# Band gap and elastic constant C12 for a set of crystals that contain calcium

Calculations with r2SCAN in VASP supply the band gap and elastic constant C12 of 6 crystals that contain calcium, and these values make up the table below.

| crystal | structure | band gap (eV) | C12 (GPa) |
|---|---|---|---|
| CaSi2 | P4_132 | 0.000 | 61.0 |
| SrCaTe2 | P4/mmm | 2.058 | 31.4 |
| CaTl3 | Cu3Au type | 0.000 | 29.5 |
| CaCu2S2 | I4/mmm | 1.366 | 27.5 |
| CaTlF3 | cubic perovskite | 4.937 | 25.9 |
| RbCaF3 | cubic perovskite | 7.391 | 21.5 |

The elastic constant C12 and the band gap tend to move in opposite directions: where the elastic constant C12 is higher, the band gap is mostly smaller. The tendency does not hold in every case. Compare SrCaTe2 and CaTl3: the former has the higher elastic constant C12 (31.4 GPa against 29.5 GPa), but its band gap is larger (2.058 eV against 0.000 eV).